**Computed Poisson's ratio, volume per atom and Debye temperature for crystals of space group P4/mmm**

The table below lists the Poisson's ratio, volume per atom and Debye temperature of 10 crystals of space group P4/mmm, all calculated with PBE in VASP.

```
crystal	Poisson's ratio	volume per atom (Å³)	elastic Debye temperature (K)
Mg2TeSe	0.23	23.9	320.9
Cd2SeS	0.30	22.3	261.2
NaLiCl2	0.24	20.4	345.2
Ba2ZrPbO6	0.25	15.8	429.4
SrZr2SnO6	0.28	14.5	512.4
GaPb2SbO6	0.29	13.0	402.6
FeCoNi2	0.29	11.1	497.8
Mn6Ga2CN	0.26	10.9	608.6
HfTiN2	0.24	10.8	624.1
LaYAl2O6	0.23	10.7	707.1
```

Crystals with a higher Debye temperature tend to have a smaller volume per atom, though not necessarily without exceptions. The trend does not hold for Mg2TeSe and Cd2SeS. Although the Debye temperature of Mg2TeSe is higher (320.9 K versus 261.2 K), its volume per atom (23.9 Å³) is larger than that of Cd2SeS (22.3 Å³).